## Volume per atom and maximum atomic spin moment for a set of crystals of space group P-1

Please find below the volume per atom and maximum atomic spin moment of 19 crystals of space group P-1, which I calculated with PBE+U in VASP 6.6.1.

| crystal | volume per atom (Å³) | max. spin moment of an atom (μB) |
|---|---|---|
| Na3LiCrO4 | 13.07 | 1.96 |
| Fe4SiO8 | 11.32 | 4.30 |
| Na2Ni5Ge4O14 | 12.68 | 1.80 |
| La2FeSiO6 | 11.69 | 3.72 |
| Cr2NiS2O10 | 11.89 | 1.77 |
| Rb2Cd3NiF10 | 17.49 | 1.84 |
| Fe3SeO6 | 11.22 | 3.74 |
| K4Mn3O6 | 19.09 | 3.71 |
| K2Co2P2O9 | 16.77 | 2.96 |
| Li4Mn3CrO8 | 9.44 | 3.83 |
| V4Cr2Co3O18 | 11.23 | 2.90 |
| CaV3FeO10 | 13.46 | 4.21 |
| MnCu2S3O9 | 15.40 | 4.60 |
| V3As2O8 | 12.07 | 2.67 |
| Li2Mn2CrO7 | 10.41 | 3.16 |
| V2Ni3P2O14 | 12.02 | 1.73 |
| Na2VMo2O8 | 12.17 | 2.62 |
| Li4FeCu3F12 | 10.94 | 4.41 |
| Ni3Ag5Sb2O10 | 13.17 | 1.78 |

I see no clear relation between the volume per atom and the maximum atomic spin moment in this table.